For 13 crystals that contain arsenic, the mean nearest-neighbour distance and density were calculated with PBE, using VASP, and are collected in the following table. The mean atomic mass is not a result of the calculations but follows directly from the formula.

```
crystal         structure  mean nearest-neighbour distance (Å)  mean atomic mass (u)  density (g/cm³)
GaB2AsN2             P3m1                               1.7903                    32              5.1
BaCo2SbAsO8            R3                               1.9462                    45              5.1
Ga5As2N3              R3m                               2.0933                    54              5.6
In4AsN3              Pmm2                               2.2578                    72              6.4
Al10SbAsP8             Pm                               2.3983                    36              2.7
NiSnAs2               R3m                               2.4115                    82              5.8
GaCuAsCl       I2_12_12_1                               2.4189                    61              4.4
Nb2AlAsS4           P-3m1                               2.4503                    52              4.6
Al3Sb2As3P2           R3m                               2.4903                    61              3.8
Al3Ga3Sb3As2P        P31m                               2.5017                    70              4.4
Al8Bi2SbAs5         I-42m                               2.5498                    71              4.4
In4SbAsP2            Pmm2                               2.6474                    90              5.0
Bi5SbAs6               Cm                               2.7125                   135              7.7
```

Where the mean atomic mass is higher, the mean nearest-neighbour distance is mostly larger too. An exception is seen with In4AsN3 and Nb2AlAsS4: In4AsN3 has the higher mean atomic mass (72 u against 52 u), yet its mean nearest-neighbour distance (2.2578 Å) is smaller than that of Nb2AlAsS4 (2.4503 Å).

A further exception is found for NiSnAs2 and Al3Sb2As3P2: NiSnAs2 has the higher mean atomic mass (82 u against 61 u), yet its mean nearest-neighbour distance is smaller than that of Al3Sb2As3P2 (2.4115 Å against 2.4903 Å). The largest mean nearest-neighbour distance in the table is found for Bi5SbAs6 (2.7125 Å), and the smallest for GaB2AsN2 (1.7903 Å).